## Results for crystals of space group I-4m2: Fermi velocity, density of states near the Fermi level and formation energy

For 6 crystals of space group I-4m2, I calculated the Fermi velocity, density of states near the Fermi level and formation energy with r2SCAN, using VASP. The values are collected below.

\begin{tabular}{lrrr}
\hline
crystal & mean Fermi velocity (×10⁵ m/s) & DOS within 0.2 eV of the Fermi level (states/eV per atom) & formation energy (eV/atom) \\
\hline
NbAl2Ru & 4.141 & 0.48 & -0.410 \\
TlAuTe2 & 5.657 & 0.57 & -0.041 \\
TlAgTe2 & 8.473 & 0.36 & -0.053 \\
GaSi & 11.685 & 0.41 & 0.364 \\
GaSb & 12.828 & 0.35 & 0.067 \\
SiSn & 12.870 & 0.38 & 0.470 \\
\hline
\end{tabular}

Crystals with a higher formation energy tend to have a higher Fermi velocity as well, although the trend is not strict. This does not hold for TlAuTe2 and TlAgTe2. Although the formation energy of TlAuTe2 is higher (-0.041 eV/atom compared with -0.053 eV/atom), its Fermi velocity is lower (5.657 ×10⁵ m/s compared with 8.473 ×10⁵ m/s). Of the crystals listed, SiSn has the highest formation energy, at 0.470 eV/atom, while NbAl2Ru has the lowest, at -0.410 eV/atom.